**Table of lattice parameter c, volume per atom, Debye temperature and Poisson's ratio: crystals with the wurtzite structure that contain nitrogen**

For 6 crystals with the wurtzite structure that contain nitrogen we have calculated the lattice parameter c, volume per atom, Debye temperature and Poisson's ratio with MACE-MPA-0, and the runs were done in MACE. The results are tabulated below.

| crystal | c (Å) | volume per atom (Å³) | elastic Debye temperature (K) | Poisson's ratio |
|---|---|---|---|---|
| AcN | 6.369 | 25.057 | 146.15 | 0.394 |
| PaN | 6.385 | 18.871 | 218.40 | 0.360 |
| InN | 5.788 | 16.169 | 369.00 | 0.300 |
| AlN | 5.026 | 10.677 | 870.99 | 0.246 |
| GaN | 5.250 | 11.675 | 601.75 | 0.230 |
| BN | 4.185 | 5.852 | 1726.05 | 0.188 |

There is a general tendency in the table for a larger volume per atom to go with a higher Poisson's ratio, although it does not hold for every pair. GaN goes against this: its volume per atom is larger than that of AlN (11.675 Å³ against 10.677 Å³), yet its Poisson's ratio is lower (0.230 against 0.246).